Table of calculated net spin moment per atom and lattice parameter a for crystals of space group I4/m that contain fluorine

For 6 crystals of space group I4/m that contain fluorine, the net spin moment per atom and lattice parameter a were calculated with PBE+U using VASP. The results are collected in the following table. The column for mean atomic mass is computed from the formula of each crystal and is independent of the method used.

<table>
<tr><th>crystal</th><th>net moment per atom (μB)</th><th>a (Å)</th><th>mean atomic mass (u)</th></tr>
<tr><td>BaV2CuF11</td><td>0.1</td><td>8.088</td><td>34.1</td></tr>
<tr><td>NaSrV2F11</td><td>0.1</td><td>7.978</td><td>28.1</td></tr>
<tr><td>BaV2AgF11</td><td>0.1</td><td>8.120</td><td>37.1</td></tr>
<tr><td>BaNaV2F11</td><td>0.0</td><td>8.099</td><td>31.4</td></tr>
<tr><td>NaEuHf2F11</td><td>0.5</td><td>8.168</td><td>49.4</td></tr>
<tr><td>BaLiV2F11</td><td>0.0</td><td>8.029</td><td>30.3</td></tr>
</table>

The lattice parameter a ranges from 7.978 Å for NaSrV2F11 to 8.168 Å for NaEuHf2F11. Crystals with a larger lattice parameter a tend to have a higher mean atomic mass as well, although the relation is not strict. Not every pair follows the trend, however. BaNaV2F11 has a larger lattice parameter a than BaV2CuF11, with 8.099 Å compared with 8.088 Å, but its mean atomic mass of 31.4 u is lower than the 34.1 u of BaV2CuF11.